## Computed volume per atom, longitudinal speed of sound and density of crystals of space group Cm

Calculated values (MACE-MPA-0+D3(BJ), MACE) of the volume per atom, longitudinal speed of sound and density are listed for 7 crystals of space group Cm.

| crystal | volume per atom (Å³) | longitudinal speed of sound (km/s) | density (g/cm³) |
|---|---|---|---|
| Mg3Zn2CdO6 | 12.6 | 6.082 | 4.51 |
| Sc2TaNbO8 | 13.9 | 6.795 | 4.89 |
| Al6SbAs2P3 | 22.1 | 6.583 | 3.29 |
| Ga6SbAs2P3 | 22.4 | 5.139 | 4.84 |
| Zn3Cd5Se8 | 26.4 | 3.602 | 5.46 |
| In6SbAs2P3 | 28.0 | 4.208 | 5.20 |
| HgCdSe2 | 29.3 | 2.936 | 6.66 |

In most cases, the crystal with the larger volume per atom has the lower longitudinal speed of sound. Sc2TaNbO8 and Mg3Zn2CdO6 go against this. Sc2TaNbO8 has the larger volume per atom (13.9 Å³ against 12.6 Å³), yet its longitudinal speed of sound is higher: 6.795 km/s against 6.082 km/s. Longitudinal speed of sound: maximum 6.795 km/s (Sc2TaNbO8), minimum 2.936 km/s (HgCdSe2).

Whether each of these crystals can actually be made is not established by the calculations, and some are known only on paper.